The band gaps of crystals of space group C222_1

The table below gives the band gaps of 6 crystals of space group C222_1, calculated with PBEsol in VASP 6.6.1. The geometries were taken from an earlier relaxation with PBE. Mean atomic masses are taken from the formulae and do not come from the calculations.

```
crystal   mean atomic mass (u)  band gap (eV)
In3Sb2As                   110          0.000
SnO2                        50          2.018
TiO2                        27          3.225
SnSiO4                      35          2.883
GeO2                        35          3.204
SiO2                        20          5.410
```

The band gaps and mean atomic masses broadly run in opposite directions: crystals with a larger band gap mostly show a lower mean atomic mass. Going down the group, the band gap decreases steadily: SiO2 5.410 eV, GeO2 3.204 eV, SnO2 2.018 eV.